Here are 10 crystals of space group P-3m1 that contain ruthenium with their mean nearest-neighbour distance and density. The values were calculated with r2SCAN, using the unnamed code.

\begin{tabular}{lrr}
\hline
crystal & mean nearest-neighbour distance (Å) & density (g/cm³) \\
\hline
Al3Ni2Ru & 2.50 & 6.739 \\
Ba3ZrRu2O9 & 2.18 & 6.986 \\
Zr2RuN3 & 2.22 & 8.087 \\
ZrRuN2 & 2.22 & 8.156 \\
TiAl2Ru3 & 2.58 & 8.215 \\
NbRuN2 & 2.12 & 8.735 \\
NbAl2Ru3 & 2.60 & 8.810 \\
Ti3Ta3Cu2Ru4 & 2.67 & 11.293 \\
RhRu & 2.62 & 12.428 \\
IrRu & 2.64 & 17.567 \\
\hline
\end{tabular}

Ti3Ta3Cu2Ru4 has the largest mean nearest-neighbour distance in the table, at 2.67 Å. The smallest mean nearest-neighbour distance belongs to NbRuN2, at 2.12 Å. On the whole, the density goes up with the mean nearest-neighbour distance: where the mean nearest-neighbour distance is larger, the density is mostly higher too. Compare Al3Ni2Ru with NbRuN2: the mean nearest-neighbour distance is 2.50 Å for Al3Ni2Ru and 2.12 Å for NbRuN2, so Al3Ni2Ru has the larger mean nearest-neighbour distance. Even so, its density of 6.739 g/cm³ is lower than the 8.735 g/cm³ of NbRuN2. A similar mean nearest-neighbour distance does not guarantee a similar density. RhRu and IrRu sit at 2.62 Å and 2.64 Å, yet their density values are 12.428 g/cm³ and 17.567 g/cm³.